Point defects in crystals that contain titanium and their calculated outward shift of the neighbours and maximum shift of a host atom

The outward shift of the neighbours and maximum shift of a host atom given below for 17 point defects in crystals that contain titanium come from calculations with PBE in VASP 6.6.1.

```
crystal,crystal structure,defect,mean outward shift of neighbours (Å),max. shift of a host atom (Å)
TiTaSi2,R-3m,"Ti-on-Ta antisite, cell of 28 atoms",-0.024,0.0
Sr2TiNbO6,I4/m,"O vacancy (6-fold site), cell of 29 atoms",0.043,0.1
TiAl3Ni2,P-3m1,"Al vacancy (next to 6 Al and 6 Ni), cell of 23 atoms",-0.014,0.1
TiN,rock salt,"Ti vacancy, cell of 31 atoms",0.041,0.1
HfTiS4,Pc,"Hf-on-Ti antisite, cell of 24 atoms",0.060,0.1
Hf3TiC3N,R3m,"C vacancy (site 2 of 3), cell of 31 atoms",0.084,0.1
HfTiN2,P4/mmm,"Hf vacancy, cell of 31 atoms",0.024,0.1
Mg2TiGeO6,R3,"Ge-on-Mg antisite (site 1 of 2), cell of 40 atoms",0.092,0.1
TiNiSi2,P4/mmm,"Ni-on-Si antisite, cell of 32 atoms",-0.033,0.2
TiSiC2,P3m1,"Ti vacancy (site 2 of 4), cell of 47 atoms",0.187,0.2
HfTi2Si3C6,P31m,"Ti vacancy, cell of 35 atoms",0.002,0.3
TiNbSi4,Amm2,"Si vacancy (site 2 of 4), cell of 29 atoms",-0.062,0.3
TiGa2O5,C2/c,"O vacancy (site 3 of 3), cell of 31 atoms",0.002,0.3
TiMoBi2O8,C2,"Ti-on-Bi antisite (site 2 of 2), cell of 24 atoms",-0.102,0.3
TiSnPb2O6,Pmm2,"O vacancy (site 1 of 5), cell of 29 atoms",0.210,0.3
LiTi2SbS6,R3,"Li-on-Ti antisite (site 2 of 2), cell of 30 atoms",0.146,0.4
HfTiO4,Pmma,"Hf vacancy, cell of 23 atoms",-0.072,1.5
```

The outward shift of the neighbours is largest for the O vacancy in TiSnPb2O6 (0.210 Å) and smallest for the Ti-on-Bi antisite in TiMoBi2O8 (-0.102 Å). No consistent trend links the maximum shift of a host atom to the outward shift of the neighbours in these data.